## Distance to the site's neighbours, change in volume per atom and density of states near the Fermi level across point defects in crystals that contain nickel, calculated values

Below are the distance to the site's neighbours, change in volume per atom and density of states near the Fermi level for 12 point defects in crystals that contain nickel. All values come from PBE calculations that I ran in VASP.

```
crystal   crystal structure                      defect  mean distance to neighbours (Å)  change in volume (%)  DOS within 0.4 eV of the Fermi level (states/eV per atom)
Fe3Co2Ni             P4/mmm  Pd-doped, cell of 24 atoms                           2.5982                   1.3                                                       0.89
Fe3Ni2               P4/mmm                    12.5% Co                           2.5084                   0.0                                                       0.88
Ni2Ge                  Pnma                      25% Si                           2.4553                  −1.8                                                       0.47
NiSi                   Pnma                      25% Au                           2.6569                  10.3                                                       0.37
Al3Ni                  R-3m                    8.33% Cd                           2.6657                   2.9                                                       0.37
NiSi2              fluorite                    12.5% Bi                           2.6071                  12.3                                                       0.37
NiGe                   Pnma  As-doped, cell of 32 atoms                           2.4263                   0.2                                                       0.36
NiPt4Si5               P3m1  Au-doped, cell of 30 atoms                           2.6450                   0.8                                                       0.35
Co3NiSi8               Pmmm  Fe-doped, cell of 24 atoms                           2.3138                   0.2                                                       0.33
Al2NiCu              P4/mmm                      25% Pt                           2.6257                   1.6                                                       0.28
CoNiSi4                R-3m  Au-doped, cell of 24 atoms                           2.5182                   4.4                                                       0.21
CoNi2Si6               Immm                    4.17% Ge                           2.3889                   1.0                                                       0.20
```

The density of states near the Fermi level ranges from 0.20 states/eV per atom for CoNi2Si6 with 4.17% Ge to 0.89 states/eV per atom for Pd-doped Fe3Co2Ni. Distance to the site's neighbours and density of states near the Fermi level do not appear to be related in any obvious way here. The 6 crystals that contain silicon have a mean density of states near the Fermi level of 0.30 states/eV per atom. For the others the mean is 0.54 states/eV per atom. I compared Pd-doped Fe3Co2Ni and NiSi2 with 12.5% Bi: the distance to the site's neighbours is 2.5982 Å for Pd-doped Fe3Co2Ni and 2.6071 Å for NiSi2 with 12.5% Bi, nearly equal, while the density of states near the Fermi level is 0.89 states/eV per atom for Pd-doped Fe3Co2Ni and 0.37 states/eV per atom for NiSi2 with 12.5% Bi.